# Point defects in crystals that contain silicon: change in volume per atom and maximum gap near the Fermi level

Each row is one of 15 point defects in crystals that contain silicon, with its calculated change in volume per atom and maximum gap near the Fermi level. The method was PBEsol, and the program was GPAW.

| crystal | crystal structure | defect | change in volume (%) | max. gap near the Fermi level (eV) |
|---|---|---|---|---|
| TiSi2O6 | C222 | Sn-doped, cell of 36 atoms | 0.644 | 3.938 |
| SiO2 | I-4m2 | 20% Bi | 10.637 | 3.805 |
| Si3N4 | I-43d | 16.7% In | 9.908 | 2.979 |
| SiGe3C4 | Cm | 25% Sb | 3.051 | 1.956 |
| Cs2SiSe4 | C2/m | Ga-doped, cell of 28 atoms | −0.696 | 1.571 |
| HfSiC2 | P3m1 | Sb-doped, cell of 32 atoms | 2.506 | 0.797 |
| Si3Ge5 | Cm | Sb-doped, cell of 32 atoms | 1.761 | 0.409 |
| Si | diamond | 3.12% Al | 0.769 | 0.392 |
| Si6Ge | Cm | Sb-doped, cell of 28 atoms | 1.126 | 0.392 |
| Si9Ge | R3m | P-doped, cell of 40 atoms | −0.975 | 0.388 |
| SiGe2 | C2/m | Al-doped, +0.5% biaxial strain in the (001) plane, cell of 36 atoms | 0.053 | 0.362 |
| Si3Ge2 | R-3m | P-doped, cell of 30 atoms | −0.820 | 0.318 |
| SiGe3 | Cm | Al-doped, cell of 36 atoms | 0.335 | 0.311 |
| Si2Ge | Cm | B-doped, cell of 24 atoms | −3.716 | 0.274 |
| Si4Ge5Sn | Cm | Al-doped, cell of 30 atoms | 0.613 | 0.242 |

- Sort the rows by change in volume per atom, and the maximum gap near the Fermi level mostly rises along with it.
- One exception is Al-doped Si4Ge5Sn. Its change in volume per atom is larger than that of P-doped Si9Ge, 0.613 % against −0.975 %. Yet its maximum gap near the Fermi level is smaller, 0.242 eV against 0.388 eV.
- The 9 crystals that contain germanium have a mean change in volume per atom of 0.159 %. The others average 3.961 %.
- No crystal in the table exceeds SiO2 with 20% Bi in change in volume per atom, at 10.637 %. None falls below B-doped Si2Ge, at −3.716 %.